The values in the following table are the band gap, mean nearest-neighbour distance and formation energy of 8 crystals of space group I-4 that contain selenium. I obtained them from PBEsol calculations carried out in VASP.

```
crystal      band gap (eV)  mean nearest-neighbour distance (Å)  formation energy (eV/atom)
CaIn2Se4              1.46                               2.6428                       -0.86
NaAl2AgSe4            1.64                               2.4752                       -0.77
AlGaCu2Se4            0.52                               2.3972                       -0.53
AlGaAg2Se4            0.65                               2.4583                       -0.49
AlGaAu2Se4            0.00                               2.4606                       -0.36
CaMgTe2Se8            0.00                               2.7028                       -0.29
CuAgHgSnSe4           0.00                               2.4806                       -0.23
BeSe4S                0.00                               2.2683                        0.03
```

On the whole, the formation energy is lower where the band gap is larger. The formation energy of NaAl2AgSe4 is higher than that of CaIn2Se4 (-0.77 eV/atom against -0.86 eV/atom), even though NaAl2AgSe4 has the larger band gap (1.64 eV against 1.46 eV). Of the crystals listed, BeSe4S has the highest formation energy, 0.03 eV/atom, and CaIn2Se4 the lowest, -0.86 eV/atom.